Here we present density of states near the Fermi level and volume per atom for 11 crystals of three elements, all calculated with PBE in VASP.

| crystal | structure | DOS within 0.2 eV of the Fermi level (states/eV per atom) | volume per atom (Å³) |
|---|---|---|---|
| CoPdO2 | R-3m | 0.203 | 10.54 |
| Ta3NbIr4 | I4/mmm | 0.777 | 16.10 |
| VMnO4 | Cmmm | 0.447 | 9.75 |
| Pt6Si2Ge | P-62m | 0.221 | 15.25 |
| NiPdGe2 | Pmm2 | 0.309 | 14.86 |
| BaHfGe | P4/nmm | 1.247 | 34.37 |
| Ni2AuSn | Amm2 | 0.698 | 15.27 |
| CoAgSn2 | Pmn2_1 | 0.581 | 20.06 |
| Ti4Si3Ge | R3 | 0.746 | 15.59 |
| MnGeSe3 | R3c | 0.667 | 21.73 |
| HfTi3N2 | Amm2 | 0.482 | 13.21 |

As a general tendency, the volume per atom is larger in crystals whose density of states near the Fermi level is higher. For Ta3NbIr4 and MnGeSe3 the pattern is reversed: Ta3NbIr4 leads in density of states near the Fermi level (0.777 states/eV per atom against 0.667 states/eV per atom), yet its volume per atom is smaller (16.10 Å³ against 21.73 Å³).

VMnO4 and Pt6Si2Ge do not follow the tendency either, since VMnO4 has the higher density of states near the Fermi level (0.447 states/eV per atom vs. 0.221 states/eV per atom) while its volume per atom is smaller than that of Pt6Si2Ge (9.75 Å³ vs. 15.25 Å³). Among these crystals, BaHfGe has the largest volume per atom (34.37 Å³) and VMnO4 the smallest (9.75 Å³). The mean volume per atom comes to 20.36 Å³ across the 5 crystals that contain germanium, and to 14.15 Å³ across the others.